**Crystals that contain indium: elastic constants C13**

The data set covers 9 crystals that contain indium. Their elastic constants C13 are computed values, from PBE+D3(BJ) calculations run in CP2K 2026.2. Please note that the mean atomic mass is fixed by the formula alone and is not one of the calculated quantities.

```
crystal,structure,C13 (GPa),mean atomic mass (u)
GaInSe2,P6_3mc,10.4,86
GaInS2,R3m,12.2,62
GaInTe2,R3m,13.2,110
In2SeS,P-6m2,14.7,85
GaIn2Sb3,P3m1,24.2,111
LiInTe2,I-42d,25.3,94
InTlSbN,P3m1,26.9,114
In3As2N,I-4m2,55.8,85
GaIn2N3,I-4m2,117.7,57
```

The highest elastic constant C13 in the table belongs to GaIn2N3 (117.7 GPa), and the lowest to GaInSe2 (10.4 GPa). The elastic constant C13 of a crystal here gives little indication of its mean atomic mass. Averaged over the 3 entries that contain nitrogen, the elastic constant C13 is 66.8 GPa, compared with 16.7 GPa for the rest.